We calculated the maximum shift of a host atom, maximum atomic spin moment and defect formation energy of 9 sulfur vacancies. The method was PBEsol, and the program was the unnamed code.

```
crystal  crystal structure                                     defect  max. shift of a host atom (Å)  max. spin moment of an atom (μB)  defect formation energy (eV)
NaCrS2                R-3m                S vacancy, cell of 27 atoms                           0.05                               2.7                           3.3
CaFeSO              P6_3mc                S vacancy, cell of 31 atoms                           0.65                               3.1                           3.3
NdS              rock salt                S vacancy, cell of 31 atoms                           0.03                               3.4                           5.1
Nb4VS8            P6_3/mmc  S vacancy (4-fold site), cell of 25 atoms                           0.05                               1.5                           3.9
CeSO                  P3m1  S vacancy (site 3 of 3), cell of 35 atoms                           0.18                               0.4                           2.0
MnCdSeS                R3m                S vacancy, cell of 31 atoms                           0.45                               4.2                           2.6
CoS2                  Pa-3                S vacancy, cell of 23 atoms                           0.16                               0.0                           0.7
GaMo4S8              F-43m  S vacancy (3-fold site), cell of 25 atoms                           0.09                               0.0                           4.0
GdS              rock salt                S vacancy, cell of 31 atoms                           0.04                               6.8                           0.3
```

We see no clear link between the maximum atomic spin moment and the maximum shift of a host atom in these data. Each defect is neutral, and its energy is for exchange of atoms with the pure elements.